### Work function and density of states near the Fermi level of films with (001) faces

For 10 films with (001) faces, the work function and density of states near the Fermi level given below were calculated with PBE, using SIESTA. Structural relaxation preceded these calculations and was performed with PBEsol.

```json
[
  {"crystal": "W(001)", "crystal structure": "bcc", "film": "4.7 Å", "work function (eV)": 3.671, "DOS within 0.2 eV of the Fermi level (states/eV per atom)": 1.776},
  {"crystal": "HfTiSi(001)", "crystal structure": "Cmcm", "film": "6.4 Å", "work function (eV)": 3.449, "DOS within 0.2 eV of the Fermi level (states/eV per atom)": 1.304},
  {"crystal": "Co2Pd3(001)", "crystal structure": "–", "film": "10 Å, Co at the surface", "work function (eV)": 4.005, "DOS within 0.2 eV of the Fermi level (states/eV per atom)": 1.249},
  {"crystal": "AuPd(001)", "crystal structure": "P2/m", "film": "4.6 Å", "work function (eV)": 5.441, "DOS within 0.2 eV of the Fermi level (states/eV per atom)": 0.799},
  {"crystal": "TiB(001)", "crystal structure": "Pnma", "film": "6.8 Å", "work function (eV)": 3.315, "DOS within 0.2 eV of the Fermi level (states/eV per atom)": 0.786},
  {"crystal": "Mn2CoO3(001)", "crystal structure": "Immm", "film": "4.5 Å", "work function (eV)": 3.434, "DOS within 0.2 eV of the Fermi level (states/eV per atom)": 0.706},
  {"crystal": "NiS2(001)", "crystal structure": "Pa-3", "film": "5.5 Å", "work function (eV)": 4.832, "DOS within 0.2 eV of the Fermi level (states/eV per atom)": 0.528},
  {"crystal": "NbC(001)", "crystal structure": "rock salt", "film": "4.4 Å", "work function (eV)": 3.167, "DOS within 0.2 eV of the Fermi level (states/eV per atom)": 0.324},
  {"crystal": "Hf2TiC3(001)", "crystal structure": "Immm", "film": "14.3 Å", "work function (eV)": 2.979, "DOS within 0.2 eV of the Fermi level (states/eV per atom)": 0.270},
  {"crystal": "HfN(001)", "crystal structure": "rock salt", "film": "6.8 Å", "work function (eV)": 1.808, "DOS within 0.2 eV of the Fermi level (states/eV per atom)": 0.269}
]
```

The work function is largest for AuPd(001), at 5.441 eV, and smallest for HfN(001), at 1.808 eV. A higher density of states near the Fermi level tends to accompany a larger work function, though not in every case. W(001) and AuPd(001) are one exception. W(001) has the higher density of states near the Fermi level of the two, 1.776 states/eV per atom compared with 0.799 states/eV per atom, while its work function, 3.671 eV, is smaller than that of AuPd(001), 5.441 eV. The tendency is also not followed by HfTiSi(001) relative to NiS2(001): with a higher density of states near the Fermi level (1.304 states/eV per atom as opposed to 0.528 states/eV per atom), HfTiSi(001) has a smaller work function (3.449 eV as opposed to 4.832 eV). The 3 crystals in the table that contain hafnium differ in mean work function from the others: 2.745 eV compared with 3.981 eV. The density of states near the Fermi level of AuPd(001) (0.799 states/eV per atom) is close to that of TiB(001) (0.786 states/eV per atom). Their work function, however, differs clearly, at 5.441 eV and 3.315 eV.